The table lists the elastic constant C44, elastic constant C13 and lattice parameter a of 7 crystals of space group P-4m2 that contain sulfur, calculated with LDA in CP2K.

| crystal | C44 (GPa) | C13 (GPa) | a (Å) |
|---|---|---|---|
| Cd2TeS | 20.3 | 46.5 | 4.34 |
| CdHgS2 | 25.3 | 58.2 | 4.12 |
| CuInS2 | 37.5 | 70.3 | 3.87 |
| Zn2SeS | 46.6 | 64.5 | 3.85 |
| SiSnS4 | 14.1 | 17.8 | 3.49 |
| TiSiS4 | 10.2 | 12.2 | 3.39 |
| SiGeS4 | 14.1 | 16.0 | 3.37 |

The elastic constant C44 ranges from 10.2 GPa for TiSiS4 to 46.6 GPa for Zn2SeS. A higher elastic constant C13 is, for most entries, accompanied by a higher elastic constant C44. CuInS2 and Zn2SeS run counter to this tendency. With 70.3 GPa, CuInS2 has a higher elastic constant C13 than Zn2SeS with 64.5 GPa, but a lower elastic constant C44: 37.5 GPa compared with 46.6 GPa.